### Crystals that contain palladium compared by volume per atom and density

Listed are 13 crystals that contain palladium together with their volume per atom and density. The values were calculated in LAMMPS with EAM. While the other quantities are calculated, the mean atomic mass is fixed by the chemical formula.

| crystal | structure | mean atomic mass (u) | volume per atom (Å³) | density (g/cm³) |
|---|---|---|---|---|
| PdPt2 | Immm | 166 | 14.83 | 18.53 |
| Pd2Pt | P-3m1 | 136 | 14.68 | 15.38 |
| AgPd | Pm | 107 | 15.75 | 11.30 |
| CoPd3 | P4/mmm | 95 | 14.17 | 11.08 |
| CoPd | NiAs type | 83 | 13.18 | 10.42 |
| NiPd | R-3m | 83 | 13.20 | 10.38 |
| Ni3Pd2 | I4/mmm | 78 | 12.61 | 10.24 |
| Fe2CoNi3Pd2 | Pmm2 | 70 | 12.24 | 9.49 |
| Fe2Co6Ni6PdPt | I4mm | 70 | 11.48 | 10.12 |
| CoNi6Pd | R-3m | 65 | 11.73 | 9.16 |
| Fe4Co3Pd | P4/mmm | 63 | 11.78 | 8.93 |
| Fe3Co3Ni2Pd | P31m | 63 | 11.70 | 8.96 |
| Al2Pd | antifluorite | 53 | 18.46 | 4.81 |

A tendency can be seen for the mean atomic mass to be higher in those crystals whose density is higher. A mean density of 14.68 g/cm³ is found for the 3 entries that contain platinum, compared with 9.48 g/cm³ for the rest of the table. Among the crystals listed, PdPt2 has the highest density, at 18.53 g/cm³, and Al2Pd the lowest, at 4.81 g/cm³. It should be kept in mind that calculations of this type say nothing about whether all of these crystals can be made. Some exist only on paper.